**Calculated formation energy, density and mean nearest-neighbour distance for crystals of space group C2**

The formation energy, density and mean nearest-neighbour distance in this table come from MACE-MPA-0 calculations in MACE and cover 7 crystals of space group C2.

```
crystal      formation energy (eV/atom)  density (g/cm³)  mean nearest-neighbour distance (Å)
Si3C                               0.43              2.6                               1.9480
MgSi2SnO7                         -2.64              4.0                               1.7162
Cu4AgSn                            0.05              9.1                               2.6550
ScInGe2O7                         -2.24              4.8                               1.8298
YSc4GaN6                          -1.53              5.0                               2.2221
Mg3Zn2HgO6                        -1.95              5.3                               2.0166
La3Y3Ta2O14                       -3.56              6.6                               2.1336
```

I see a general tendency for a higher density to go with a larger mean nearest-neighbour distance. One case against the trend: for MgSi2SnO7 the density is 4.0 g/cm³ and the mean nearest-neighbour distance is 1.7162 Å, for Si3C the density is 2.6 g/cm³ and the mean nearest-neighbour distance is 1.9480 Å. The higher density here comes with the smaller mean nearest-neighbour distance.

Calculations of this kind don't show whether all of these crystals can be made. Some of them exist only on paper.